The table lists 9 crystals that contain antimony with their effective hole mass, effective electron mass and band gap. All values were calculated with PBEsol in ABINIT 10.8.3. Calculated with PBEsol, band gaps are usually too small relative to measurement.

\begin{tabular}{lrrrr}
\hline
crystal & structure & hole mass (mₑ) & electron mass (mₑ) & band gap (eV) \\
\hline
TaNbSb2O10 & Pm & 2.397 & 0.443 & 0.86 \\
Mg3SbH3 & Pm-3m & 0.562 & 0.231 & 1.35 \\
Li3Sb & Fm-3m & 0.279 & 0.367 & 0.72 \\
B5SbAs2P2 & Imm2 & 0.255 & 0.336 & 0.34 \\
Al2SbAs & P-4m2 & 0.182 & 0.123 & 0.62 \\
Al5Sb3As2 & I-4m2 & 0.180 & 0.129 & 0.72 \\
Al5GaSb6 & P3m1 & 0.155 & 0.078 & 0.49 \\
InBSbP & R3m & 0.152 & 0.317 & 0.39 \\
InAlSb2 & P-4m2 & 0.079 & 0.036 & 0.48 \\
\hline
\end{tabular}

A trend is visible. Crystals with a larger band gap mostly show a larger effective hole mass. Not every pair follows this. Al5GaSb6 has a band gap of 0.49 eV, and B5SbAs2P2 one of 0.34 eV. The effective hole mass of Al5GaSb6 is smaller, however, at 0.155 mₑ compared with 0.255 mₑ. The band gap reaches its maximum for Mg3SbH3 and its minimum for B5SbAs2P2. The two values are 1.35 eV and 0.34 eV.